Here are surface energy and mean nearest-neighbour distance of 16 films with (001) faces. Every number comes from a PBEsol calculation in Quantum ESPRESSO.

| crystal | crystal structure | film | surface energy (J/m²) | mean nearest-neighbour distance (Å) |
|---|---|---|---|---|
| MgC2(001) | I4/mmm | 16.9 Å | 1.079 | 1.5706 |
| SiGeO4(001) | P2_1 | 21.1 Å | 1.591 | 1.6531 |
| FeB(001) | Cmcm | 4.4 Å | 3.478 | 1.9282 |
| CrF2(001) | P2_1/c | 7.1 Å | 0.890 | 1.9652 |
| Ti4NbN5(001) | Immm | 7.5 Å | 3.007 | 2.0066 |
| NaZnF3(001) | Pnma | 10.8 Å | 0.504 | 2.0522 |
| Cd4HgO5(001) | I4/m | 9.4 Å | 0.648 | 2.3024 |
| CuSe2(001) | Pa-3 | 12.1 Å | 0.264 | 2.4027 |
| RuSi(001) | P2_13 | 7.0 Å | 2.452 | 2.4107 |
| PdSi(001) | Pnma | 9.1 Å | 1.810 | 2.4160 |
| ScS(001) | rock salt | 10.3 Å | 0.649 | 2.5225 |
| PdSb2(001) | Pa-3 | 6.5 Å | 0.749 | 2.5678 |
| CaCl2(001) | Pnnm | 10.3 Å | 0.432 | 2.6383 |
| Ir(001) | fcc | 5.8 Å | 3.313 | 2.6483 |
| Pd(001) | fcc | 15.5 Å | 1.934 | 2.7339 |
| PbBi(001) | rock salt | 16.0 Å | 0.325 | 3.1400 |

Surface energy and mean nearest-neighbour distance show no clear relation in this table.